### Maximum atomic spin moment and maximum gap near the Fermi level of point defects in crystals that contain zirconium

Below are maximum atomic spin moment and maximum gap near the Fermi level of 8 point defects in crystals that contain zirconium. All values were calculated with PBEsol in CP2K. All structures had been relaxed with PBE before these calculations.

```
crystal    crystal structure                                      defect  max. spin moment of an atom (μB)  max. gap near the Fermi level (eV)
ZrHfO4                  Pban                   Y-doped, cell of 24 atoms                              0.08                                4.19
ZrO2                    C2/m                                       25% Y                              0.31                                4.09
CsRbZrCl6              F-43m                Cs vacancy, cell of 35 atoms                              0.04                                3.62
Zr3GeO8                I-42m  Zr vacancy (4-fold site), cell of 23 atoms                              0.75                                3.39
ZrP2O7                  Pa-3                  Cl-doped, cell of 40 atoms                              0.53                                2.76
Li2ZrTeO6                 R3                  Nb-doped, cell of 40 atoms                              0.16                                2.52
Ba2ZrTiO6              Fm-3m                                     16.7% N                              0.86                                1.08
BaZrO3      cubic perovskite                                      25% Fe                              3.48                                0.91
```

Maximum atomic spin moment is largest for BaZrO3 with 25% Fe (3.48 μB) and smallest for the Cs vacancy in CsRbZrCl6 (0.04 μB). On the whole, maximum gap near the Fermi level runs against maximum atomic spin moment: the larger the maximum atomic spin moment, the smaller the maximum gap near the Fermi level, with exceptions. Compare the Zr vacancy in Zr3GeO8 and Nb-doped Li2ZrTeO6. The Zr vacancy in Zr3GeO8 has a larger maximum atomic spin moment (0.75 μB vs 0.16 μB), but its maximum gap near the Fermi level is larger: 3.39 eV vs 2.52 eV.